### Calculated elastic constants C44 for crystals that contain lead

Values of elastic constants C44 for 14 crystals that contain lead follow. They were calculated with MACE-MPA-0+D3(BJ) in MACE. The formula alone gives the mean atomic mass. It is not a calculated result.

| crystal | structure | C44 (GPa) | mean atomic mass (u) |
|---|---|---|---|
| SnPbBi2O6 | R3 | 26.43 | 84 |
| CsRbPb2Br6 | P4/mmm | 3.72 | 111 |
| SnPbI6 | R3 | 4.35 | 136 |
| BaTi2PbO6 | Fm-3m | 111.12 | 54 |
| TiSnPb2O6 | Fm-3m | 16.06 | 68 |
| HfTiPb2O6 | Fm-3m | 57.65 | 74 |
| MgPbO2 | P4mm | 6.69 | 66 |
| HfTiPb2O6 | P4/mmm | 80.17 | 74 |
| ZnPb3O4 | P4mm | 9.38 | 94 |
| Ba2ZrPbO6 | P4/mmm | 61.93 | 67 |
| Sr2ZrPbO6 | Fm-3m | 55.01 | 57 |
| RbPbI3 | cubic perovskite | 2.80 | 135 |
| CsRbPb2Cl6 | P4/mmm | 5.19 | 85 |
| TiSnPb2O6 | P4/mmm | 82.53 | 68 |

Of all entries, BaTi2PbO6 has the highest elastic constant C44 and RbPbI3 the lowest elastic constant C44, at 111.12 GPa and 2.80 GPa. Where the mean atomic mass is higher, the elastic constant C44 is mostly lower. Compared with MgPbO2, HfTiPb2O6 (Fm-3m) has the higher mean atomic mass (74 u against 66 u), yet its elastic constant C44 of 57.65 GPa is higher than the 6.69 GPa of MgPbO2. Averaged over the 5 crystals that contain titanium, the elastic constant C44 is 69.51 GPa. Over the others it is 19.50 GPa. With mean atomic mass values of 68 u and 67 u, TiSnPb2O6 (Fm-3m) and Ba2ZrPbO6 are close, yet their elastic constant C44 differs clearly: 16.06 GPa against 61.93 GPa.